Below, 6 crystals of space group I-4 that contain sulfur with their Young's modulus and lattice parameter c, each value calculated at the SevenNet-l3i5 level in SevenNet 0.13.0.

\begin{tabular}{lrr}
\hline
crystal & Young's modulus (GPa) & c (Å) \\
\hline
LiSiBS4 & 62.4 & 8.5686 \\
InAg2BS4 & 45.0 & 10.2408 \\
AlGaAg2S4 & 48.9 & 10.5525 \\
GaTlCu2S4 & 58.0 & 11.1641 \\
ZnIn2S4 & 43.0 & 11.3078 \\
YGaCu2S4 & 36.5 & 11.3299 \\
\hline
\end{tabular}

In most cases, the crystal with the larger lattice parameter c has the lower Young's modulus. The tendency breaks for GaTlCu2S4 and InAg2BS4. Although the lattice parameter c of GaTlCu2S4 (11.1641 Å) is larger than that of InAg2BS4 (10.2408 Å), the Young's modulus of GaTlCu2S4 (58.0 GPa) is higher than that of InAg2BS4 (45.0 GPa). Of all entries, LiSiBS4 has the highest Young's modulus, at 62.4 GPa. YGaCu2S4 has the lowest, at 36.5 GPa.